# The lattice parameters a of crystals with the Heusler structure that contain nickel

Calculations with MS2, run in VASP, supply the lattice parameters a of the 7 crystals with the Heusler structure that contain nickel in the table. Unlike the other columns, the mean atomic mass needs no calculation, since the formula fixes it.

```
crystal   a (Å)  mean atomic mass (u)
Ni2RuPb  6.0411                 106.4
In2NiSn  6.9038                 101.8
NiAg2Sn  6.3787                  98.3
CdNi2Ru  5.9642                  82.7
NiCu2Sn  5.9458                  76.1
Ni2RuGe  5.7621                  72.8
BeAlNi2  5.4777                  38.3
```

As a rule, the crystals with the larger lattice parameter a also show the higher mean atomic mass. In2NiSn and Ni2RuPb run against this trend: In2NiSn has the larger lattice parameter a (6.9038 Å against 6.0411 Å), yet its mean atomic mass is lower, 101.8 u against 106.4 u. Of the crystals in the table, 3 contain tin. Their mean lattice parameter a is 6.4094 Å, against 5.8113 Å for the remainder. BeAlNi2 has the smallest lattice parameter a of the set and In2NiSn the largest, with 5.4777 Å and 6.9038 Å.